Using the unnamed code at the r2SCAN level, we have calculated the elastic constant C44, mean nearest-neighbour distance, shear modulus and density of states near the Fermi level of 8 crystals that contain iridium. The results are collected in the table below.

| crystal | structure | C44 (GPa) | mean nearest-neighbour distance (Å) | shear modulus (GPa) | DOS within 0.2 eV of the Fermi level (states/eV per atom) |
|---|---|---|---|---|---|
| Ni2Ir7 | P-31m | 162.8 | 2.632 | 185.0 | 1.2 |
| TaAlNiIr | P4mm | 141.8 | 2.562 | 113.8 | 0.5 |
| Al2CuIr | P4/mmm | 124.9 | 2.569 | 90.4 | 0.3 |
| IrO2 | rutile | 116.5 | 1.958 | 107.8 | 0.5 |
| AlCuIr2 | P3m1 | 90.8 | 2.585 | 120.2 | 0.8 |
| Nb3Ir | Pm-3n | 86.3 | 2.651 | 110.1 | 0.6 |
| NbCu2Ir | P4/mmm | 72.4 | 2.623 | 48.0 | 0.9 |
| LaIrGe | I4_1md | 19.0 | 2.668 | 27.7 | 0.4 |

The highest shear modulus in the table belongs to Ni2Ir7 (185.0 GPa), and the lowest to LaIrGe (27.7 GPa). On the whole, the data show a positive tendency, with a higher shear modulus mostly found alongside a higher elastic constant C44. Comparing Al2CuIr with AlCuIr2 illustrates a departure from the trend. With an elastic constant C44 of 124.9 GPa against 90.8 GPa, Al2CuIr might be expected to follow the pattern, yet its shear modulus of 90.4 GPa is lower than the 120.2 GPa found for AlCuIr2.